For 6 point defects in crystals that contain tantalum, the distance to the site's neighbours, change in volume per atom and substitution energy were calculated with SevenNet-0 using SevenNet 0.13.0, and the values are given below.

```
crystal   crystal structure                      defect  mean distance to neighbours (Å)  change in volume (%)  substitution energy (eV)
TaSn2                I4/mcm  Al-doped, cell of 24 atoms                            3.322                -0.992                       0.1
HfTa2C3              I4/mmm  Zr-doped, cell of 30 atoms                            2.285                 0.305                       0.3
TaNb5C6                 R32   B-doped, cell of 24 atoms                            2.241                 1.099                       0.8
SrTa2O6              P4/mmm  Nb-doped, cell of 36 atoms                            2.016                 0.237                       1.2
TaNbC2                 Pmm2   O-doped, cell of 32 atoms                            2.354                -0.095                      -2.8
Ta3NbO10               Amm2   H-doped, cell of 28 atoms                            2.055                -0.866                       4.1
```

- Where the substitution energy is higher, the distance to the site's neighbours is mostly smaller.
- Against the trend, a higher substitution energy is found for Al-doped TaSn2 than for O-doped TaNbC2 (0.1 eV and -2.8 eV), whereas the distance to the site's neighbours of Al-doped TaSn2 is larger: 3.322 Å, compared with 2.354 Å.
- A mean substitution energy of -0.6 eV is found for the 3 crystals that contain carbon, compared with 1.8 eV for the rest.

Neutral defects are considered throughout, with energies referred to the pure elements as the source and sink of the exchanged atoms.